Below are calculated values of band gaps for 12 crystals of space group R-3. The calculations used r2SCAN in VASP 6.6.1. All calculations start from structures that had been relaxed with PBEsol. Mean atomic masses are taken from the formulas.

| crystal | mean atomic mass (u) | band gap (eV) |
|---|---|---|
| ScAl3O6 | 22.19 | 5.56 |
| MgSnB2O6 | 26.06 | 4.57 |
| AlGaO3 | 28.94 | 4.86 |
| LiNbO3 | 29.57 | 4.41 |
| NaNbO3 | 32.78 | 4.50 |
| KNbO3 | 36.00 | 4.34 |
| MgMn4S6 | 39.67 | 0.00 |
| Sr6Li2SbAsO12 | 42.19 | 3.77 |
| NiPtF6 | 45.97 | 2.10 |
| Li2NbBiS6 | 50.81 | 0.00 |
| Ag6TeO6 | 66.99 | 0.38 |
| Cu3BiS3 | 70.83 | 0.94 |

Crystals with a larger band gap mostly have a lower mean atomic mass. The tendency has exceptions. Compare Cu3BiS3 with MgMn4S6. The band gap of Cu3BiS3 is larger, at 0.94 eV versus 0.00 eV. Its mean atomic mass, at 70.83 u versus 39.67 u, is higher all the same.